## Mean nearest-neighbour distance and density for a set of crystals that contain oxygen

Below are 8 crystals that contain oxygen. Their mean nearest-neighbour distance and density come from PBEsol calculations run in the unnamed plane-wave code.

| crystal | structure | mean nearest-neighbour distance (Å) | density (g/cm³) |
|---|---|---|---|
| ScGaN2O8 | P-4 | 1.463 | 3.10 |
| TiZnO3 | R3c | 1.887 | 5.26 |
| HfTiV2O8 | C222 | 1.915 | 5.45 |
| NaLiCu2O2 | Immm | 1.916 | 3.94 |
| Na4GeO4 | P-1 | 2.020 | 3.11 |
| NbO2 | Pa-3 | 2.056 | 6.52 |
| BaSrCuO3 | Pmmm | 2.156 | 6.02 |
| HfPbO3 | I4/mcm | 2.188 | 10.47 |

Of the crystals in the table, HfPbO3 has the highest density, 10.47 g/cm³, and ScGaN2O8 the lowest, 3.10 g/cm³. As a tendency, the crystals with the larger mean nearest-neighbour distances are also those with the higher densities, with some exceptions. This does not hold for Na4GeO4 against TiZnO3. With 2.020 Å its mean nearest-neighbour distance is larger than the 1.887 Å of TiZnO3, but its density is lower: 3.11 g/cm³ compared with 5.26 g/cm³.